## Calculated maximum gap near the Fermi level and change in volume per atom of point defects in crystals that contain sulfur

The table lists the maximum gap near the Fermi level and change in volume per atom of 9 point defects in crystals that contain sulfur, which we calculate with HSE06 in VASP 6.6.1.

| crystal | crystal structure | defect | max. gap near the Fermi level (eV) | change in volume (%) |
|---|---|---|---|---|
| SnS | Pnma | Zr-doped, cell of 32 atoms | 0.806 | −1.14 |
| RhSbS | P2_13 | 25% Cl | 0.907 | 2.73 |
| Cd4Te3S | Pmm2 | Cl-doped, cell of 32 atoms | 1.222 | 2.19 |
| CdS | zinc blende | 6.25% I | 1.944 | 3.66 |
| AgGaS2 | I-42d | 25% In | 2.066 | 3.47 |
| AlAgS2 | P3m1 | 25% Se | 2.205 | 4.08 |
| CuCSN | R3m | Te-doped, cell of 32 atoms | 3.189 | 4.27 |
| Mg2AlAgS4 | I-42m | Fe-doped, cell of 64 atoms | 3.346 | −0.29 |
| SiS2 | I-42d | Sn-doped, cell of 48 atoms | 3.998 | 1.85 |

The change in volume per atom does not follow the maximum gap near the Fermi level in any clear way across these crystals. The maximum gap near the Fermi level is largest for Sn-doped SiS2, at 3.998 eV, and smallest for Zr-doped SnS, at 0.806 eV.